This entry covers 16 point defects in crystals that contain oxygen. Their change in volume per atom and distance to the site's neighbours come from PET-OMAD-S calculations run in UPET.

| crystal | crystal structure | defect | change in volume (%) | mean distance to neighbours (Å) |
|---|---|---|---|---|
| ZnAu2SiO4 | P-3m1 | S-doped, cell of 32 atoms | -4.70 | 2.25 |
| KLaO2 | R-3m | Hf-doped, cell of 28 atoms | -3.00 | 2.11 |
| K3NbO8 | I-42m | Na-doped, cell of 48 atoms | -1.53 | 2.70 |
| SnPb3O6 | R-3 | As-doped, cell of 40 atoms | -1.19 | 1.91 |
| NaHO | Pbcm | Li-doped, cell of 24 atoms | -0.45 | 2.43 |
| HgReO3 | cubic perovskite | Ga-doped, cell of 40 atoms | -0.32 | 2.00 |
| BaSnO3 | cubic perovskite | Pb-doped, cell of 35 atoms | -0.27 | 2.93 |
| Sc9Al3O2 | P-3m1 | Sn-doped, cell of 28 atoms | 0.51 | 3.10 |
| InCuO2 | R-3m | 25% Sn | 0.78 | 2.13 |
| LiInO | Cmmm | Pb-doped, −0.8% biaxial strain in the (110) plane, cell of 24 atoms | 1.34 | 2.30 |
| Mg2Zn5O7 | R3m | Y-doped, cell of 42 atoms | 2.42 | 2.13 |
| Ti2O3 | R-3c | Sn-doped, cell of 40 atoms | 2.43 | 2.30 |
| MgO | rock salt | Y-doped, cell of 54 atoms | 2.82 | 2.21 |
| GeO2 | rutile | 12.5% Pb | 6.12 | 2.10 |
| Ga4GeO8 | C2/m | 12.5% S | 8.96 | 2.31 |
| Ba3Nb2O8 | R-3m | 12.5% S | 9.63 | 2.31 |

The largest change in volume per atom belongs to Ba3Nb2O8 with 12.5% S, and the smallest to S-doped ZnAu2SiO4. No clear link between the distance to the site's neighbours and the change in volume per atom shows up in these results. Although the distance to the site's neighbours is almost the same for Sn-doped Ti2O3 and Ga4GeO8 with 12.5% S, at 2.30 Å and 2.31 Å, the change in volume per atom differs clearly: 2.43 % against 8.96 %.